For 20 crystals of space group P6_3/mmc, the table reports volume per atom and density as obtained from calculations with PBE. These calculations were carried out in VASP. The column of mean atomic masses is derived from the formulas, not from the calculations.

| crystal | mean atomic mass (u) | volume per atom (Å³) | density (g/cm³) |
|---|---|---|---|
| Al2SiF2 | 24 | 13.73 | 2.90 |
| Mo2Si5 | 47 | 14.11 | 5.59 |
| Si2Sn3 | 82 | 24.30 | 5.63 |
| Ta2SiN2 | 84 | 13.48 | 10.30 |
| KMg2Ti | 34 | 25.85 | 2.18 |
| Na3Ti | 29 | 28.57 | 1.70 |
| Be2S | 17 | 13.79 | 2.01 |
| B3F2 | 14 | 9.16 | 2.55 |
| HfTa | 180 | 27.83 | 10.72 |
| AlTlP | 87 | 21.73 | 6.68 |
| Dy2H | 109 | 22.34 | 8.08 |
| Nb2O | 67 | 13.71 | 8.15 |
| Fe3Co2 | 57 | 11.58 | 8.19 |
| As2F | 56 | 16.22 | 5.76 |
| GaSi3 | 38 | 15.69 | 4.08 |
| Ir2Ru3 | 138 | 14.12 | 16.17 |
| BeCdO2 | 38 | 10.81 | 5.89 |
| Sc3Zr | 57 | 24.10 | 3.90 |
| Fe2Co3 | 58 | 10.81 | 8.86 |
| K2WF | 70 | 19.46 | 6.00 |

In most cases, a higher density goes with a higher mean atomic mass. One exception concerns Fe3Co2 and Si2Sn3. Of the two, Fe3Co2 has the higher density, at 8.19 g/cm³ compared with 5.63 g/cm³. Its mean atomic mass of 57 u is nevertheless lower than the 82 u found for Si2Sn3.

The atoms of Si2Sn3 are heavier, yet it is the less dense of the two. They take up more room, with a volume per atom of 24.30 Å³ against 11.58 Å³ for Fe3Co2. This accounts for the difference, since density is mean atomic mass over volume per atom. A further exception is BeCdO2, which has a higher density than Sc3Zr (5.89 g/cm³ against 3.90 g/cm³). Its mean atomic mass, however, is lower, at 38 u against 57 u. Density equals mean atomic mass divided by volume per atom. For Sc3Zr the volume per atom is 24.10 Å³, compared with 10.81 Å³ for BeCdO2. This larger volume outweighs the heavier atoms of Sc3Zr. Sc3Zr is therefore the less dense crystal. Of the crystals listed, Ir2Ru3 has the highest density, at 16.17 g/cm³. The lowest density belongs to Na3Ti, at 1.70 g/cm³.